The table gives calculated values for 10 crystals that contain aluminium. It shows the formation energy and static permittivity. We used PBE in the unnamed plane-wave code for all of them.

| crystal | structure | formation energy (eV/atom) | static relative permittivity |
|---|---|---|---|
| K4Na2Al2AsP3 | Cm | -0.5734 | 12 |
| Sc4AlGaN6 | C2 | -1.3861 | 51 |
| Al3GaB2N6 | Cm | -0.9180 | 14 |
| Sc2Al3GaN6 | C2/m | -1.1601 | 37 |
| Al5GaN6 | P31m | -1.2158 | 9 |
| YAlInN3 | Cm | -0.8467 | 12 |
| Al5As2P3 | R3m | -0.5698 | 11 |
| YAlInN3 | P-3m1 | -0.6700 | 60 |
| AlGa4P5 | I-4m2 | -0.4730 | 12 |
| ZnAl2Se4 | I-4 | -0.8352 | 9 |

Of all the crystals, AlGa4P5 has the highest formation energy (-0.4730 eV/atom). Sc4AlGaN6 has the lowest formation energy (-1.3861 eV/atom). For these crystals, the static permittivity does not follow the formation energy in any clear way.